Calculated volume per atom, Poisson's ratio and Young's modulus of crystals of three elements

The table covers 7 crystals of three elements. Each row gives the volume per atom, Poisson's ratio and Young's modulus as calculated with LDA in VASP 6.6.1.

```
crystal      structure  volume per atom (Å³)  Poisson's ratio  Young's modulus (GPa)
MgBe2P2          P-3m1                  13.8           0.2351                  154.5
Mg2ZnO3          P-3m1                   9.2           0.2596                  268.7
CsK2Cl3           C2/m                  27.1           0.2742                   35.8
LiAuSn2          P-3m1                  21.1           0.3191                   47.8
MgPtSb    half-Heusler                  20.2           0.3412                  104.0
Ba2Pt3O8          R-3m                  15.2           0.3877                   86.0
Ni2AgSn        Heusler                  13.7           0.4014                  103.7
```

The volume per atom ranges from 9.2 Å³ for Mg2ZnO3 up to 27.1 Å³ for CsK2Cl3. The Young's modulus and the volume per atom tend to move in opposite directions in this table. MgBe2P2 has a higher Young's modulus than Ni2AgSn (154.5 GPa vs. 103.7 GPa), yet the volume per atom of MgBe2P2 is larger: 13.8 Å³ vs. 13.7 Å³.